# Ionisation energy and minimum direct gap of films with (001) faces

Below are ionisation energy and minimum direct gap for 6 films with (001) faces. They come from calculations with PBE, carried out in PySCF. Before these calculations, all structures were relaxed with PBEsol.

<table>
<tr><th>crystal</th><th>crystal structure</th><th>film</th><th>ionisation energy (eV)</th><th>minimum direct gap (eV)</th></tr>
<tr><td>CsI(001)</td><td>rock salt</td><td>11.5 Å</td><td>5.407</td><td>3.97</td></tr>
<tr><td>CaS(001)</td><td>rock salt</td><td>8.5 Å</td><td>4.841</td><td>2.55</td></tr>
<tr><td>PbS(001)</td><td>rock salt</td><td>5.9 Å</td><td>4.360</td><td>1.64</td></tr>
<tr><td>SnS2(001)</td><td>Fd-3m</td><td>5.2 Å</td><td>5.747</td><td>1.35</td></tr>
<tr><td>Ge(001)</td><td>diamond</td><td>8.5 Å, H-capped</td><td>4.868</td><td>1.24</td></tr>
<tr><td>RuSe2(001)</td><td>Pa-3</td><td>5.9 Å</td><td>4.772</td><td>0.48</td></tr>
</table>

Sorting by ionisation energy does not bring the minimum direct gaps into any recognisable order. The minimum direct gap is largest for CsI(001), with 3.97 eV, and smallest for RuSe2(001), with 0.48 eV.